**Band gap and mean nearest-neighbour distance of crystals that contain oxygen, calculated values**

For 10 crystals that contain oxygen, the band gap and mean nearest-neighbour distance listed here were obtained from calculations with TM, carried out in VASP 6.6.1.

```
crystal           structure  band gap (eV)  mean nearest-neighbour distance (Å)
Zr2SiGeO8             I-4m2           4.72                               1.7657
BaZrO3     cubic perovskite           3.26                               2.2775
SrO               rock salt           3.13                               2.5855
Ba2HfTiO6              P4mm           2.54                               2.1515
CuScO2             P6_3/mmc           2.31                               1.9093
CeO2               fluorite           1.96                               2.3518
SrSc2ZrO6            P4/mmm           1.35                               2.1421
NiPdO2                 R-3m           0.00                               1.9487
Sr2WO4               I4/mmm           0.00                               2.1390
Ba2ScHfO6             Fm-3m           0.00                               2.2527
```

The 3 crystals that contain zirconium have a mean band gap of 3.11 eV, while the remaining crystals have a mean of 1.42 eV. Comparison of the band gap with the mean nearest-neighbour distance reveals no consistent tendency in either direction.